Crystals that contain rhenium: calculated volume per atom and formation energy

The table below lists the volume per atom and formation energy of 8 crystals that contain rhenium, all of which were calculated with r2SCAN+D3(BJ) in VASP.

\begin{tabular}{lrr}
\hline
crystal & volume per atom (Å³) & formation energy (eV/atom) \\
\hline
Re4Te5Se3 (Pm) & 23.429 & -0.0810 \\
ReMoTe4 (P2\_1/m) & 25.571 & -0.1419 \\
ReSnTe2S2 (Pmn2\_1) & 24.723 & -0.1640 \\
ReW3Te6Se2 (Pm) & 24.975 & -0.1737 \\
Re2Mo2Se7S (P3m1) & 19.945 & -0.4726 \\
ReMoSe4 (P2\_1/m) & 20.768 & -0.4911 \\
Re2Mo2SeS7 (P3m1) & 18.019 & -0.6878 \\
ReMoS4 (P2\_1/m) & 18.137 & -0.7443 \\
\hline
\end{tabular}

Among these crystals, ReMoTe4 has the largest volume per atom, at 25.571 Å³, while Re2Mo2SeS7 has the smallest, at 18.019 Å³. Looking across the table, the formation energy and the volume per atom mostly move together, so that a higher formation energy usually comes with a larger volume per atom. The comparison between Re4Te5Se3 and ReW3Te6Se2 runs the other way. Although the formation energy of Re4Te5Se3 is higher, at −0.0810 eV/atom against −0.1737 eV/atom, its volume per atom is smaller, at 23.429 Å³ against 24.975 Å³. The 4 crystals that contain tellurium have a mean volume per atom of 24.675 Å³, against 19.217 Å³ for the remaining ones. The values ReMoS4 18.137 Å³, ReMoSe4 20.768 Å³, ReMoTe4 25.571 Å³ show the volume per atom rising with every step down the group of the one element that changes. Whether each of these crystals can be prepared is not something the calculations can answer, and a number of them exist only on paper.